**Minimum direct gap and effective electron mass of crystals of space group P3m1**

Each row is one of 15 crystals of space group P3m1, and the columns give its minimum direct gap and effective electron mass as calculated with LDA using VASP. All structures had first been relaxed with a separate method, r2SCAN.

```
crystal	minimum direct gap (eV)	electron mass (mₑ)
ScIn5N6	0.30	0.07
Zn4Te2SeS	0.31	0.08
InAlN2	0.35	0.13
ZnCd7Se8	0.35	0.04
MgCd7Se8	0.50	0.06
Zn3HgS4	0.66	0.11
ZrSiC2	0.92	0.70
Y3Sc2InN6	1.01	0.30
Pb2SeS	1.12	0.34
Sc3Ga2InN6	1.50	0.44
Zn4SiGeO8	1.89	0.29
ScGa5N6	2.07	0.21
ScAl5N6	2.91	0.97
La2Y2Sc2O9	2.91	1.56
Mg4SiGeO8	3.95	0.42
```

The minimum direct gap ranges from 0.30 eV for ScIn5N6 up to 3.95 eV for Mg4SiGeO8. Crystals with a larger effective electron mass mostly have a larger minimum direct gap as well.

One pair that goes against it is ZrSiC2 (effective electron mass 0.70 mₑ, minimum direct gap 0.92 eV) and ScGa5N6 (effective electron mass 0.21 mₑ, minimum direct gap 2.07 eV). ZrSiC2 has the larger effective electron mass, yet its minimum direct gap is smaller. Take the 3 crystals that contain oxygen. Their mean minimum direct gap is 2.92 eV, against 1.00 eV for the others.